The table below lists the minimum direct gap, ionisation energy and electron affinity of 16 films that contain aluminium, calculated with HSEsol in VASP 6.6.1. The geometries used here come from an earlier relaxation with PBE.

| crystal | crystal structure | film | minimum direct gap (eV) | ionisation energy (eV) | electron affinity (eV) |
|---|---|---|---|---|---|
| AlGa2As3(100) | I-4m2 | 6.1 Å | 1.4 | 5.6 | 4.71 |
| AlB2P3(11-20) | P3m1 | 8.5 Å | 1.5 | 5.6 | 4.55 |
| AlP(110) | zinc blende | 7.8 Å | 2.5 | 6.3 | 4.18 |
| Al5As3P2(11-20) | R3m | 8.0 Å | 2.1 | 6.0 | 4.12 |
| GaAlAs2(11-20) | R3m | 8.1 Å | 2.1 | 5.6 | 3.92 |
| AlIn2As2P(11-20) | P3m1 | 8.4 Å | 1.9 | 5.7 | 3.80 |
| AlGa2Sb3(100) | Imm2 | 8.8 Å | 1.4 | 5.1 | 3.79 |
| Al2AsP(11-20) | P3m1 | 9.9 Å | 2.5 | 6.1 | 3.74 |
| AlCuS2(110) | I-42d | 7.6 Å | 3.1 | 6.5 | 3.56 |
| Al2InP2N(11-20) | P3m1 | 3.7 Å | 3.0 | 6.3 | 3.47 |
| Al2O3(10-11) | R-3c | 4.0 Å | 5.1 | 8.4 | 3.38 |
| AlN(10-10) | wurtzite | 5.4 Å | 3.8 | 6.6 | 2.88 |
| LaAlCu2O4(11-20) | – | 8 Å, Al at the surface | 3.5 | 6.4 | 2.86 |
| YAlO3(11-20) | R-3c | 10.6 Å | 5.5 | 7.6 | 2.15 |
| ScAlGaN3(010) | Imm2 | 8.8 Å | 3.2 | 5.2 | 2.03 |
| ScAlN2(110) | P4/mmm | 8.7 Å | 2.5 | 4.4 | 1.89 |

Averaged over the 3 crystals that contain oxygen, the minimum direct gap is 4.7 eV, compared with 2.4 eV for the remaining crystals. Crystals with a larger electron affinity tend to have a smaller minimum direct gap. An exception: Al2O3(10-11) has a larger electron affinity than ScAlN2(110) (3.38 eV and 1.89 eV), but the minimum direct gap of Al2O3(10-11), 5.1 eV, is larger than that of ScAlN2(110), 2.5 eV. A further exception is AlP(110). Its electron affinity is larger than that of AlGa2Sb3(100) (4.18 eV against 3.79 eV), yet its minimum direct gap is larger (2.5 eV against 1.4 eV).